Table of work function and density of states near the Fermi level for films with (100) faces

The table below lists the work function and density of states near the Fermi level of 9 films with (100) faces, all calculated with PBE in CP2K 2026.2. The crystal structures were relaxed beforehand with PBEsol.

| crystal | crystal structure | film | work function (eV) | DOS within 0.2 eV of the Fermi level (states/eV per atom) |
|---|---|---|---|---|
| RuWO4(100) | Cmmm | 6.8 Å | 5.602 | 0.6 |
| NbVS4(100) | Cmmm | 8.2 Å | 5.192 | 0.9 |
| NiSi(100) | Pnma | 5.1 Å | 4.815 | 0.8 |
| NbPd3(100) | I4/mmm | 7.8 Å | 4.566 | 0.9 |
| TiSiGe(100) | C2/c | 8.5 Å | 4.339 | 0.5 |
| Al6Ag(100) | C2/m | 8.7 Å | 4.234 | 0.4 |
| WMo2(100) | Fmmm | 4.7 Å | 4.031 | 1.5 |
| CaNi2P2(100) | I4/mmm | 7.7 Å | 3.935 | 0.5 |
| TaMo(100) | Cmmm | 8.0 Å | 3.846 | 1.1 |

There is no clear trend linking the density of states near the Fermi level to the work function in this set.